Data set on crystals of space group C2, with static permittivity and bulk modulus

PBEsol calculations in VASP 6.6.1 gave the static permittivity and bulk modulus listed here for 10 crystals of space group C2.

```json
[
  {"crystal": "CsRb3O4", "static relative permittivity": 6.6, "bulk modulus (GPa)": 28.01},
  {"crystal": "B3AsO6", "static relative permittivity": 9.4, "bulk modulus (GPa)": 53.87},
  {"crystal": "AlB2BiO6", "static relative permittivity": 6.8, "bulk modulus (GPa)": 30.35},
  {"crystal": "GeC3O8", "static relative permittivity": 7.4, "bulk modulus (GPa)": 91.41},
  {"crystal": "MgZn3Si4O12", "static relative permittivity": 8.0, "bulk modulus (GPa)": 91.72},
  {"crystal": "ScInSi2O7", "static relative permittivity": 9.8, "bulk modulus (GPa)": 163.93},
  {"crystal": "V2ZnCdO7", "static relative permittivity": 23.3, "bulk modulus (GPa)": 102.29},
  {"crystal": "TiGe2O6", "static relative permittivity": 6.7, "bulk modulus (GPa)": 20.17},
  {"crystal": "Al3BiO6", "static relative permittivity": 8.5, "bulk modulus (GPa)": 70.56},
  {"crystal": "Mg3ZnSi4O12", "static relative permittivity": 7.4, "bulk modulus (GPa)": 102.12}
]
```

At the top of the range in bulk modulus stood ScInSi2O7 with 163.93 GPa, and at the bottom TiGe2O6 with 20.17 GPa. A tendency showed between bulk modulus and static permittivity: the two mostly rose together. Mg3ZnSi4O12 and B3AsO6 did not fit the tendency. Mg3ZnSi4O12 had the higher bulk modulus, 102.12 GPa against 53.87 GPa, and still the lower static permittivity, 7.4 against 9.4. A mean bulk modulus of 119.26 GPa was found for the 3 crystals that contain silicon, and of 56.67 GPa for the others.